### Computed density of states near the Fermi level and work function: films with (100) faces

The table lists the density of states near the Fermi level and work function of 14 films with (100) faces, as calculated with revPBE in VASP. All structures had been relaxed beforehand, with PBE.

| crystal | crystal structure | film | DOS within 0.2 eV of the Fermi level (states/eV per atom) | work function (eV) |
|---|---|---|---|---|
| Pt2SiGe(100) | Pmma | 9.9 Å | 0.183 | 4.630 |
| ZnAuGe2(100) | Pmn2_1 | 8.0 Å | 0.336 | 4.449 |
| Cu3Sn(100) | Pmmn | 6.5 Å | 0.376 | 4.404 |
| Sr2LaTaAs4(100) | C2/m | 7.1 Å | 0.555 | 1.884 |
| WAs2(100) | C2/m | 16.0 Å | 0.588 | 4.498 |
| Nb2AsP(100) | Imm2 | 6.8 Å | 0.663 | 4.455 |
| NiGe(100) | Pnma | 5.4 Å | 0.674 | 4.350 |
| SrCoAgAs2(100) | P4/nmm | 8.7 Å | 0.685 | 3.657 |
| CoIrSiGe(100) | P2_1 | 13.9 Å | 0.696 | 4.425 |
| CoPtGe2(100) | Pmn2_1 | 5.4 Å | 0.717 | 4.530 |
| NiSi(100) | Pnma | 5.2 Å | 0.732 | 4.827 |
| TiTaSiGe(100) | Pmn2_1 | 7.0 Å | 0.783 | 4.180 |
| FeNi(100) | C2/m | 16.5 Å | 0.985 | 4.665 |
| LaScTe(100) | P4/nmm | 11.1 Å | 1.131 | 2.930 |

The density of states near the Fermi level of LaScTe(100), 1.131 states/eV per atom, is the highest value in the table. At the other end, 0.183 states/eV per atom is obtained for Pt2SiGe(100). When the density of states near the Fermi level and the work function are compared across the table, no consistent relation is found.